### Formation energy, minimum direct gap and mean nearest-neighbour distance in a set of crystals of space group P4/mmm

The following table holds calculated values. It gives the formation energy, minimum direct gap and mean nearest-neighbour distance for 13 crystals of space group P4/mmm. The calculations used LDA in SIESTA.

```
crystal    formation energy (eV/atom)  minimum direct gap (eV)  mean nearest-neighbour distance (Å)
InTlI2                        −0.8545                    1.246                                3.527
RbNaPb2I6                     −1.1309                    1.037                                3.341
InBi2BrO4                     −1.6173                    1.688                                2.387
ZrPbSeO2                      −2.1032                    1.071                                2.356
InSb2BrO4                     −1.6272                    1.500                                2.324
CaMg2PN                       −1.1000                    0.283                                2.298
BaZr2SnO6                     −3.2521                    3.093                                2.232
HfSnPb2O6                     −2.2779                    2.399                                2.199
Ba2HfGeO6                     −3.2200                    1.774                                2.126
ScTaPb2O6                     −2.7752                    1.814                                2.122
HfTiPb2O6                     −2.9083                    1.596                                2.120
Na2TaNbO6                     −2.9735                    1.903                                2.119
TaAlPb2O6                     −2.7351                    1.267                                2.066
```

In most cases, the crystal with the higher formation energy has the smaller minimum direct gap. InBi2BrO4 and TaAlPb2O6 form an exception. InBi2BrO4 has the higher formation energy of the two, with −1.6173 eV/atom against −2.7351 eV/atom. Its minimum direct gap, however, is larger, with 1.688 eV against 1.267 eV. The 10 crystals that contain oxygen have a mean formation energy of −2.5490 eV/atom. The remaining crystals have a mean of −1.0285 eV/atom.